Calculated band gaps for crystals that contain oxygen

We calculate the band gaps of 11 crystals that contain oxygen with PBEsol, running Quantum ESPRESSO, and collect the results in this table. We take the crystal structures from relaxations carried out with PBE. The mean atomic mass column needs only the formula of each crystal, not a calculation.

| crystal | structure | mean atomic mass (u) | band gap (eV) |
|---|---|---|---|
| ReW3O12 | Im-3m | 58.1 | 0.0 |
| IrO2 | rutile | 74.7 | 0.0 |
| VGaO4 | Cmmm | 30.8 | 0.4 |
| HfSn3O8 | Pmmm | 55.2 | 1.3 |
| SnSiO4 | Pmma | 35.1 | 2.1 |
| HfTi3O8 | C222 | 37.5 | 2.2 |
| HfTiO4 | P-42_1m | 48.4 | 2.3 |
| PbTiO3 | I4/m | 60.6 | 2.4 |
| LaAlO3 | cubic perovskite | 42.8 | 3.4 |
| LaYO3 | P2_1/m | 55.2 | 3.9 |
| ZrHf3O8 | P-4m2 | 62.9 | 4.3 |

Across these crystals, the band gap and the mean atomic mass do not relate in any obvious pattern.